# Volume per atom and elastic constant C44 of crystals that contain barium

This entry collects volume per atom and elastic constant C44 of 6 crystals that contain barium. We calculated everything with r2SCAN+rVV10, using the unnamed code.

| crystal | structure | volume per atom (Å³) | C44 (GPa) |
|---|---|---|---|
| Ba2TiPbO6 | P4mm | 14.251 | 82.5 |
| BaMg4Si3 | P4/mmm | 22.653 | 52.2 |
| BaSnO2 | P4mm | 18.009 | 45.9 |
| Ba3BPO3 | P6_3/mmc | 22.038 | 24.9 |
| BaPbO2 | R-3m | 23.662 | 11.4 |
| BaHgO2 | R-3m | 23.378 | 2.2 |

Roughly speaking, elastic constant C44 runs against volume per atom: a larger volume per atom mostly goes with a lower elastic constant C44. Compare BaMg4Si3 with BaSnO2: volume per atom is 22.653 Å³ and 18.009 Å³, elastic constant C44 is 52.2 GPa and 45.9 GPa. So BaMg4Si3 has the larger volume per atom but the higher elastic constant C44. The volume per atom runs from 14.251 Å³ for Ba2TiPbO6 up to 23.662 Å³ for BaPbO2.